## Calculated maximum zone-centre phonon frequency without LO shift, elastic constant C44 and shear modulus of crystals that contain manganese

Listed below are 15 crystals that contain manganese together with their maximum zone-centre phonon frequency without LO shift, elastic constant C44 and shear modulus. These quantities were computed at the SevenNet-l3i5 level, and SevenNet 0.13.0 was used for all calculations.

\begin{tabular}{lrrr}
\hline
crystal & max. phonon at Γ, no LO shift (cm⁻¹) & C44 (GPa) & shear modulus (GPa) \\
\hline
VMn3N (Pm-3m) & 649.7 & 69.6 & 107.26 \\
MnCr4FeB4 (P4/m) & 636.0 & 207.2 & 143.31 \\
Mn6CoIrN2 (Fm-3m) & 625.1 & 37.5 & 34.57 \\
Ba2MnSnO6 (P4/mmm) & 592.4 & 84.7 & 84.47 \\
MnFeW4B4 (P4/m) & 552.3 & 171.2 & 105.87 \\
Mn2GaNiN (P4/mmm) & 500.4 & 32.8 & 63.19 \\
Ca3MnO4 (P4/mmm) & 489.2 & 66.1 & 65.75 \\
Mn3Ni3GeP2 (P-6) & 405.4 & 71.6 & 59.92 \\
Mn6FeNi (Pm-3) & 355.4 & 69.1 & 84.71 \\
Ti2MnFe (P4/mmm) & 324.5 & 39.1 & 52.08 \\
MnCoRu2Ge2 (P3m1) & 247.0 & 41.3 & 35.88 \\
Mn3Co2Ni (P4/mmm) & 227.2 & 121.1 & 81.26 \\
Mn2NiTe4 (spinel) & 219.3 & 18.2 & 17.96 \\
MnPtSb (half-Heusler) & 168.3 & 30.1 & 21.21 \\
MnAg3 (Cu3Au type) & 154.4 & 32.7 & 23.79 \\
\hline
\end{tabular}

On the whole, crystals with a higher elastic constant C44 are found to have a higher shear modulus. An exception is found for MnCoRu2Ge2 and Mn2GaNiN. The elastic constant C44 of MnCoRu2Ge2 is higher (41.3 GPa against 32.8 GPa), yet its shear modulus is lower (35.88 GPa against 63.19 GPa). The mean shear modulus amounts to 96.49 GPa for the 4 crystals that contain iron and to 54.11 GPa for the others. The shear modulus ranges from 17.96 GPa for Mn2NiTe4 to 143.31 GPa for MnCr4FeB4.